# Crystals with the fcc structure, calculated Fermi velocity and density of states near the Fermi level

The table below lists Fermi velocity and density of states near the Fermi level for 9 crystals with the fcc structure, calculated with LDA (VWN) in FLEUR. Structural relaxation was done separately, with r2SCAN, before these runs.

```json
[
  {"crystal": "Pd", "mean Fermi velocity (×10⁵ m/s)": 2.912, "DOS within 0.2 eV of the Fermi level (states/eV per atom)": 2.28},
  {"crystal": "Zr", "mean Fermi velocity (×10⁵ m/s)": 4.784, "DOS within 0.2 eV of the Fermi level (states/eV per atom)": 1.54},
  {"crystal": "Fe", "mean Fermi velocity (×10⁵ m/s)": 2.582, "DOS within 0.2 eV of the Fermi level (states/eV per atom)": 1.52},
  {"crystal": "Rh", "mean Fermi velocity (×10⁵ m/s)": 6.077, "DOS within 0.2 eV of the Fermi level (states/eV per atom)": 1.32},
  {"crystal": "Ru", "mean Fermi velocity (×10⁵ m/s)": 6.910, "DOS within 0.2 eV of the Fermi level (states/eV per atom)": 1.06},
  {"crystal": "Al", "mean Fermi velocity (×10⁵ m/s)": 15.002, "DOS within 0.2 eV of the Fermi level (states/eV per atom)": 0.39},
  {"crystal": "Cu", "mean Fermi velocity (×10⁵ m/s)": 10.932, "DOS within 0.2 eV of the Fermi level (states/eV per atom)": 0.30},
  {"crystal": "Au", "mean Fermi velocity (×10⁵ m/s)": 13.195, "DOS within 0.2 eV of the Fermi level (states/eV per atom)": 0.29},
  {"crystal": "Ag", "mean Fermi velocity (×10⁵ m/s)": 13.981, "DOS within 0.2 eV of the Fermi level (states/eV per atom)": 0.27}
]
```

Density of states near the Fermi level and Fermi velocity tend to move in opposite directions: where density of states near the Fermi level is higher, Fermi velocity is usually lower. The tendency does not hold for Al and Au. With density of states near the Fermi level values of 0.39 states/eV per atom and 0.29 states/eV per atom, the Fermi velocity of Al is higher: 15.002 ×10⁵ m/s against 13.195 ×10⁵ m/s. The highest Fermi velocity in the table belongs to Al at 15.002 ×10⁵ m/s, the lowest to Fe at 2.582 ×10⁵ m/s.